# Change in volume per atom, distance to the site's neighbours and maximum gap near the Fermi level computed for point defects in crystals that contain magnesium

The table below lists the change in volume per atom, distance to the site's neighbours and maximum gap near the Fermi level of 9 point defects in crystals that contain magnesium, calculated with PBEsol in the unnamed plane-wave code.

| crystal | crystal structure | defect | change in volume (%) | mean distance to neighbours (Å) | max. gap near the Fermi level (eV) |
|---|---|---|---|---|---|
| MgSiN2 | Pna2_1 | As-doped, cell of 32 atoms | 5.046 | 2.2042 | 2.872 |
| Mg2BiAsO6 | Cmcm | S-doped, cell of 40 atoms | 3.232 | 2.4896 | 2.622 |
| Mg4ZnO5 | Immm | F-doped, cell of 50 atoms | 1.883 | 2.2435 | 2.916 |
| MgZn7O8 | Amm2 | 4.17% N | 0.060 | 1.9468 | 0.621 |
| MgZnO2 | R3m | 25% Al | 0.033 | 1.8162 | 1.252 |
| Mg3Sb2 | P-3m1 | Cu-doped, −1.5% biaxial strain in the (0001) plane, cell of 45 atoms | -0.043 | 2.6942 | 0.243 |
| MgTe | wurtzite | Ti-doped, cell of 48 atoms | -0.052 | 2.7591 | 1.837 |
| MgZn4Te2Se3 | Cm | 6.67% As | -0.125 | 2.3901 | 1.175 |
| MgCdHg3S5 | Imm2 | 16.7% Ag | -1.399 | 2.4764 | 0.321 |

- The maximum gap near the Fermi level ranges from 0.243 eV for Cu-doped Mg3Sb2 to 2.916 eV for F-doped Mg4ZnO5.
- Crystals with a larger change in volume per atom tend to have a larger maximum gap near the Fermi level as well.
- The trend does not hold for every pair. MgZn7O8 with 4.17% N has the larger change in volume per atom (0.060 % against -0.052 %), yet its maximum gap near the Fermi level is smaller than that of Ti-doped MgTe (0.621 eV against 1.837 eV).